r2SCAN calculations in VASP supplied the band gap on the k-point mesh and net spin moment per atom of the 15 crystals that contain lithium in the following table. Geometries were taken from a prior relaxation with PBE+U. Gaps under 0.1 eV are given as zero. The mean atomic mass is fixed by the composition and is not an outcome of the calculations.

```json
[
  {"crystal": "LiMn5F12 (Cmmm)", "mean atomic mass (u)": 28.31, "gap on the k-point mesh (eV)": 0.00, "net moment per atom (μB)": 1.334},
  {"crystal": "Li3MnFe3O8 (R-3m)", "mean atomic mass (u)": 24.75, "gap on the k-point mesh (eV)": 0.94, "net moment per atom (μB)": 0.800},
  {"crystal": "LiFe3Co2O8 (R3m)", "mean atomic mass (u)": 30.02, "gap on the k-point mesh (eV)": 0.00, "net moment per atom (μB)": 0.786},
  {"crystal": "LiV8O13 (P1)", "mean atomic mass (u)": 28.29, "gap on the k-point mesh (eV)": 0.11, "net moment per atom (μB)": 0.682},
  {"crystal": "Li2MnAgO3 (P4_2/mnm)", "mean atomic mass (u)": 32.10, "gap on the k-point mesh (eV)": 0.00, "net moment per atom (μB)": 0.514},
  {"crystal": "NaLi2MnF6 (P2_1/c)", "mean atomic mass (u)": 20.58, "gap on the k-point mesh (eV)": 1.47, "net moment per atom (μB)": 0.400},
  {"crystal": "Li3MnNi3O8 (C2/m)", "mean atomic mass (u)": 25.32, "gap on the k-point mesh (eV)": 0.00, "net moment per atom (μB)": 0.400},
  {"crystal": "Li5Fe5Ni2O12 (C2)", "mean atomic mass (u)": 25.97, "gap on the k-point mesh (eV)": 1.14, "net moment per atom (μB)": 0.375},
  {"crystal": "Li6V2NiF18 (C2/m)", "mean atomic mass (u)": 20.15, "gap on the k-point mesh (eV)": 0.00, "net moment per atom (μB)": 0.105},
  {"crystal": "LiNi5O5F (P4/mmm)", "mean atomic mass (u)": 33.28, "gap on the k-point mesh (eV)": 2.22, "net moment per atom (μB)": 0.000},
  {"crystal": "LiNiGe2O6 (C222)", "mean atomic mass (u)": 30.69, "gap on the k-point mesh (eV)": 1.13, "net moment per atom (μB)": 0.000},
  {"crystal": "Li3NbNi4O8 (C2/m)", "mean atomic mass (u)": 29.78, "gap on the k-point mesh (eV)": 1.64, "net moment per atom (μB)": 0.000},
  {"crystal": "LiTiFeO4 (Imma)", "mean atomic mass (u)": 24.95, "gap on the k-point mesh (eV)": 1.14, "net moment per atom (μB)": 0.000},
  {"crystal": "LiCoPbO4 (Imma)", "mean atomic mass (u)": 48.15, "gap on the k-point mesh (eV)": 1.26, "net moment per atom (μB)": 0.000},
  {"crystal": "LiNiPO4 (Pnma)", "mean atomic mass (u)": 22.94, "gap on the k-point mesh (eV)": 2.86, "net moment per atom (μB)": 0.000}
]
```

On the whole, the band gap on the k-point mesh is smaller where the net spin moment per atom is larger. A departure from this is found for Li3MnFe3O8 and Li3MnNi3O8. Although the net spin moment per atom of Li3MnFe3O8 is larger (0.800 μB versus 0.400 μB), its band gap on the k-point mesh is larger (0.94 eV versus 0.00 eV). Another exception is found for NaLi2MnF6 and LiNiGe2O6. The net spin moment per atom of NaLi2MnF6 (0.400 μB) is larger than that of LiNiGe2O6 (0.000 μB), whereas the band gap on the k-point mesh of NaLi2MnF6, at 1.47 eV, is larger than the 1.13 eV obtained for LiNiGe2O6. For the 5 crystals that contain manganese, the mean net spin moment per atom comes to 0.690 μB. The remaining crystals average 0.195 μB.